This table covers 9 point defects in crystals that contain oxygen. Its columns give the maximum gap near the Fermi level and maximum atomic spin moment. The numbers come from PBE calculations run in SIESTA 5.4.2.

| crystal | crystal structure | defect | max. gap near the Fermi level (eV) | max. spin moment of an atom (μB) |
|---|---|---|---|---|
| ZrFe2PbO6 | R3 | Ca-doped, cell of 40 atoms | 0.961 | 3.8 |
| GeSn3O8 | Pmm2 | Sn vacancy (site 6 of 6), cell of 23 atoms | 0.308 | 0.8 |
| LiZn3SbO6 | R-3c | Pt-doped, cell of 44 atoms | 0.868 | 0.7 |
| Mg2ZnO3 | P-3m1 | N-doped, cell of 54 atoms | 1.902 | 0.6 |
| Sr2ScVO6 | I4/m | Sc-on-Sr antisite, cell of 30 atoms | 1.511 | 0.6 |
| MgZnO2 | R3m | Zn vacancy (site 1 of 2), cell of 31 atoms | 1.655 | 0.4 |
| ZrO2 | Ccce | 12.5% F, +1.5% biaxial strain in the (110) plane | 3.742 | 0.3 |
| ScNbO4 | Pmc2_1 | Zr-doped, cell of 24 atoms | 2.920 | 0.2 |
| ZrHfGe2O8 | I-4 | Bi-doped, cell of 24 atoms | 2.204 | 0.2 |

There is a tendency in the table. Crystals with a larger maximum atomic spin moment generally show a smaller maximum gap near the Fermi level. It holds for most crystals, but not necessarily for all. Be careful with this trend. For ZrO2 with 12.5% F, the maximum atomic spin moment is 0.3 μB and the maximum gap near the Fermi level is 3.742 eV. For Bi-doped ZrHfGe2O8, the maximum atomic spin moment is 0.2 μB and the maximum gap near the Fermi level is 2.204 eV. Here the larger maximum atomic spin moment comes with a maximum gap near the Fermi level that is larger.